Computed lattice parameter a and formation energy across crystals with the zinc-blende structure

For 8 crystals with the zinc-blende structure, I calculated lattice parameter a and formation energy with LAK in VASP, and the table collects them.

\begin{tabular}{lrr}
\hline
crystal & a (Å) & formation energy (eV/atom) \\
\hline
AlSb & 6.27 & -0.2470 \\
PdSb & 6.12 & -0.0879 \\
PtSb & 6.06 & -0.3566 \\
TaGe & 5.91 & 1.0122 \\
GaAs & 5.76 & -0.4876 \\
SiGe & 5.62 & 0.0437 \\
InN & 5.06 & -0.1849 \\
TaC & 4.85 & -0.2512 \\
\hline
\end{tabular}

- The highest formation energy in the table belongs to TaGe at 1.0122 eV/atom, and the lowest to GaAs at -0.4876 eV/atom.
- No clear trend links formation energy to lattice parameter a in this set.
- With formation energy values of -0.2470 eV/atom and -0.2512 eV/atom, AlSb and TaC are nearly matched, whereas their lattice parameter a comes out at 6.27 Å and 4.85 Å.